The table below lists the minimum direct gap, maximum zone-centre phonon frequency without LO shift, density and minimum optical phonon frequency of 6 crystals that contain silver. I calculate all values with PBE+D3(BJ) in the unnamed plane-wave code.

```
crystal            minimum direct gap (eV)  max. phonon at Γ, no LO shift (cm⁻¹)  density (g/cm³)  min. optical phonon at Γ (cm⁻¹)
AgSbBr4 (P3m1)                         1.1                                   203            4.883                               21
Li3AgAuCl5 (Imm2)                      1.8                                   313            4.549                              -31
AgSbCl4 (P3m1)                         1.3                                   318            3.848                               18
AgBiO2 (R-3m)                          2.0                                   539            7.843                               44
YAgI2F2 (R3m)                          1.0                                   569            5.064                               14
Li3AgAuH5 (Imm2)                       1.2                                  1290            5.955                               32
```

Crystals with a higher density mostly have a higher minimum optical phonon frequency as well, though not without exception. Compare Li3AgAuCl5 with AgSbCl4. The density is 4.549 g/cm³ for Li3AgAuCl5 and 3.848 g/cm³ for AgSbCl4. The minimum optical phonon frequency is -31 cm⁻¹ and 18 cm⁻¹. So Li3AgAuCl5 has the higher density and yet the lower minimum optical phonon frequency. AgBiO2 has the highest density in the table, 7.843 g/cm³, and AgSbCl4 the lowest, 3.848 g/cm³.

Some frequencies in the table carry a minus sign. These are imaginary frequencies, and they show that the structure is not stable in this form.